For 10 point defects in crystals that contain oxygen, the maximum atomic spin moment and gap between filled and empty levels listed here were calculated with mBEEF, using VASP 6.6.1. The crystal structures had been relaxed with r2SCAN before these calculations.

```
crystal    crystal structure                      defect  max. spin moment of an atom (μB)  gap between filled and empty levels (eV)
LiLa2FeO6                R-3  Ir-doped, cell of 40 atoms                               2.4                                      0.00
TiNiO3                   R-3  Nb-doped, cell of 40 atoms                               1.6                                      0.00
SnO2                P4_2/mnm  Mo-doped, cell of 24 atoms                               1.7                                      0.00
CdSnO3                  Pnma  Ga-doped, cell of 40 atoms                               0.1                                      0.00
ZrO2                  P2_1/c  Cd-doped, cell of 24 atoms                               0.5                                      0.13
Bi2SeO2               I4/mmm  Co-doped, cell of 25 atoms                               1.7                                      0.57
HfWO5                     Cc  Ta-doped, cell of 28 atoms                               0.6                                      0.64
BiFeO3                   R3c  Li-doped, cell of 40 atoms                               4.0                                      0.74
SrSnO3                  Imma                     2.78% P                               0.4                                      0.97
BaCu2O2             I4_1/amd  Co-doped, cell of 30 atoms                               1.9                                      1.27
```

Here the gap between filled and empty levels and the maximum atomic spin moment appear to vary independently of each other.